# Change in volume per atom and distance to the site's neighbours for indium-doped crystals

The table below gives the change in volume per atom and distance to the site's neighbours of 13 indium-doped crystals, which I calculated with MACE-MPA-0+D3(BJ) in MACE 0.3.16.

```
crystal	crystal structure	defect	change in volume (%)	mean distance to neighbours (Å)
MgH2	rutile	In-doped, cell of 48 atoms	1.4	1.96
ScTaSi2O8	I-4m2	In-doped, cell of 36 atoms	6.0	1.99
Mg2GeO4	spinel	In-doped, cell of 56 atoms	1.7	2.05
SiGeSnN4	Pm	In-doped, cell of 28 atoms	7.4	2.12
Be3CdO4	Pm	In-doped, cell of 32 atoms	0.0	2.12
Cu2ZnSnS4	I-42m	In-doped, cell of 32 atoms	0.0	2.47
ZnHgS2	P3m1	In-doped, cell of 32 atoms	-0.5	2.48
Ga4As3P	P3m1	In-doped, cell of 32 atoms	1.5	2.56
CdGeAs2	I-42d	In-doped, cell of 32 atoms	1.7	2.61
Hf2SeS3	P3m1	In-doped, cell of 24 atoms	-1.1	2.62
WMoSe2S2	P3m1	In-doped, cell of 24 atoms	1.6	2.64
WSe2	P6_3/mmc	In-doped, cell of 24 atoms	2.1	2.69
ZnTe	zinc blende	In-doped, cell of 32 atoms	0.5	2.81
```

There is no evident tendency linking distance to the site's neighbours and change in volume per atom among these entries. Mean change in volume per atom: 0.0 % for the 4 crystals that contain sulfur, 2.5 % for the rest. In-doped MgH2 and In-doped ScTaSi2O8 have nearly the same distance to the site's neighbours (1.96 Å and 1.99 Å) but clearly different change in volume per atom (1.4 % and 6.0 %).